The table lists minimum direct gap, surface energy and ionisation energy for 18 films with (11-20) faces, calculated with LDA in GPAW 26.7.0.

<table>
<tr><th>crystal</th><th>crystal structure</th><th>film</th><th>minimum direct gap (eV)</th><th>surface energy (J/m²)</th><th>ionisation energy (eV)</th></tr>
<tr><td>SrHfN2(11-20)</td><td>R-3m</td><td>8.2 Å</td><td>0.39</td><td>1.9</td><td>2.834</td></tr>
<tr><td>GaAuTe2(11-20)</td><td>P3m1</td><td>6.6 Å</td><td>0.41</td><td>0.3</td><td>5.291</td></tr>
<tr><td>Hg2TeS(11-20)</td><td>R3m</td><td>8.7 Å</td><td>0.64</td><td>0.2</td><td>5.303</td></tr>
<tr><td>InAlSb2(11-20)</td><td>R3m</td><td>11.1 Å</td><td>0.74</td><td>0.6</td><td>4.913</td></tr>
<tr><td>CaZn2Sb2(11-20)</td><td>P-3m1</td><td>8.7 Å</td><td>0.74</td><td>0.6</td><td>4.168</td></tr>
<tr><td>AlGaSbAs(11-20)</td><td>P3m1</td><td>6.2 Å</td><td>0.86</td><td>0.7</td><td>5.271</td></tr>
<tr><td>ZnCdO2(11-20)</td><td>R3m</td><td>5.0 Å</td><td>1.02</td><td>1.0</td><td>5.941</td></tr>
<tr><td>AlInSbP(11-20)</td><td>R3m</td><td>8.4 Å</td><td>1.05</td><td>0.5</td><td>5.159</td></tr>
<tr><td>Cd3Te2Se(11-20)</td><td>P3m1</td><td>8.9 Å</td><td>1.29</td><td>0.3</td><td>5.519</td></tr>
<tr><td>Zn2AsBr(11-20)</td><td>R3m</td><td>6.1 Å</td><td>1.38</td><td>0.4</td><td>5.589</td></tr>
<tr><td>AlInSbAs(11-20)</td><td>P3m1</td><td>4.3 Å</td><td>1.53</td><td>0.5</td><td>5.514</td></tr>
<tr><td>Ga2AsP(11-20)</td><td>P3m1</td><td>7.8 Å</td><td>1.73</td><td>0.8</td><td>5.556</td></tr>
<tr><td>AlInO3(11-20)</td><td>R3c</td><td>7.7 Å</td><td>1.84</td><td>1.6</td><td>6.865</td></tr>
<tr><td>Zn2TeSe(11-20)</td><td>P3m1</td><td>6.1 Å</td><td>2.10</td><td>0.4</td><td>5.820</td></tr>
<tr><td>Al2CO(11-20)</td><td>P-6m2</td><td>3.4 Å</td><td>2.46</td><td>1.4</td><td>5.727</td></tr>
<tr><td>Mg2SeS(11-20)</td><td>R3m</td><td>10.1 Å</td><td>2.83</td><td>0.6</td><td>6.369</td></tr>
<tr><td>Na2BrCl(11-20)</td><td>R-3m</td><td>15.9 Å</td><td>3.91</td><td>0.4</td><td>6.217</td></tr>
<tr><td>CaHfO2F2(11-20)</td><td>R3m</td><td>5.5 Å</td><td>4.45</td><td>1.0</td><td>7.296</td></tr>
</table>

The minimum direct gap is largest for CaHfO2F2(11-20), at 4.45 eV, and smallest for SrHfN2(11-20), at 0.39 eV. As minimum direct gap rises, ionisation energy mostly rises too.

AlInSbAs(11-20) and ZnCdO2(11-20) break the pattern. The minimum direct gap of AlInSbAs(11-20) is larger (1.53 eV against 1.02 eV), but its ionisation energy is lower (5.514 eV against 5.941 eV). The tendency also fails for AlInSbP(11-20) and Hg2TeS(11-20). Although the minimum direct gap of AlInSbP(11-20) is larger (1.05 eV against 0.64 eV), its ionisation energy is lower (5.159 eV against 5.303 eV). For the 4 crystals that contain oxygen, the mean minimum direct gap comes to 2.44 eV. The remaining crystals give 1.40 eV.